The following table covers 19 crystals that contain cobalt. Their mean nearest-neighbour distance, formation energy and density are not measured values but results of PBEsol calculations that I carried out with VASP.

| crystal | mean nearest-neighbour distance (Å) | formation energy (eV/atom) | density (g/cm³) |
|---|---|---|---|
| CoAgAu4Sn6 (P3m1) | 2.722 | -0.1557 | 10.846 |
| MnCoPt6 (Pmm2) | 2.689 | -0.1058 | 18.585 |
| In2Co (C2/c) | 2.646 | -0.0244 | 9.036 |
| Fe2Co3Ni2Pt7 (P4mm) | 2.620 | -0.1202 | 16.124 |
| CoNi3Pd4 (R-3m) | 2.591 | 0.0838 | 10.778 |
| TiAl3Co3W (P-4m2) | 2.565 | -0.2030 | 7.883 |
| TiTaCo2Ru2 (Imm2) | 2.524 | -0.2128 | 11.279 |
| Co3Ru (P-6m2) | 2.447 | 0.1149 | 10.309 |
| Co6Cu (P-3m1) | 2.419 | 0.0333 | 9.438 |
| ZnCoSi2As2 (R3m) | 2.419 | 0.0265 | 5.728 |
| CoAgGe2 (Pmc2_1) | 2.400 | -0.0679 | 8.561 |
| TiAl2Co2Ni (P-4m2) | 2.332 | 0.1192 | 5.375 |
| CoNiPtSi6 (Imm2) | 2.326 | -0.5312 | 6.478 |
| Co3Ru2Si10 (I4/mmm) | 2.314 | -0.4789 | 5.465 |
| CoAs (Cmc2_1) | 2.306 | -0.3393 | 8.409 |
| CoNi6PtSi8 (Pm) | 2.280 | -0.6198 | 7.095 |
| La2CoO4 (I4/mmm) | 2.122 | -2.7310 | 7.428 |
| MgCdCo2O4 (R3m) | 1.961 | -1.2083 | 5.375 |
| CoNi2PdB4 (Pm) | 1.954 | -0.2441 | 8.057 |

Among these crystals, the mean nearest-neighbour distance reaches its maximum of 2.722 Å for CoAgAu4Sn6 and its minimum of 1.954 Å for CoNi2PdB4. Where one crystal has a higher density than another, its mean nearest-neighbour distance is in most cases larger too. Compared with TiAl2Co2Ni, CoNi2PdB4 has a higher density, 8.057 g/cm³ against 5.375 g/cm³. Its mean nearest-neighbour distance, however, is smaller: 1.954 Å for CoNi2PdB4 and 2.332 Å for TiAl2Co2Ni.